We calculated the volume per atom and density of 9 crystals of space group I-4m2. The method was PBEsol, and the program was VASP. Unlike the other columns, the mean atomic mass is not computed. It is fixed by the composition.

| crystal | mean atomic mass (u) | volume per atom (Å³) | density (g/cm³) |
|---|---|---|---|
| AlGa2Bi3 | 132 | 31.8 | 6.9 |
| In3Sb2P | 103 | 31.3 | 5.5 |
| LaCoAgGe2 | 90 | 18.5 | 8.1 |
| ScInSe3 | 79 | 25.8 | 5.1 |
| LaTaCd2N4 | 75 | 14.0 | 8.9 |
| SnSeSN2 | 52 | 15.4 | 5.6 |
| Al2GaSbP2 | 51 | 23.0 | 3.7 |
| Sc2InN3 | 41 | 14.6 | 4.7 |
| YSc2GaN4 | 38 | 11.7 | 5.4 |

- Sorting by mean atomic mass roughly sorts the crystals by volume per atom as well. Where the mean atomic mass is higher, the volume per atom is usually larger.
- An example against the trend is LaTaCd2N4. Its mean atomic mass of 75 u exceeds the 51 u of Al2GaSbP2. Its volume per atom of 14.0 Å³ is nonetheless smaller than that of Al2GaSbP2, which is 23.0 Å³.
- Averaged over the 4 crystals that contain nitrogen, the volume per atom is 13.9 Å³. Averaged over the rest, it is 26.1 Å³.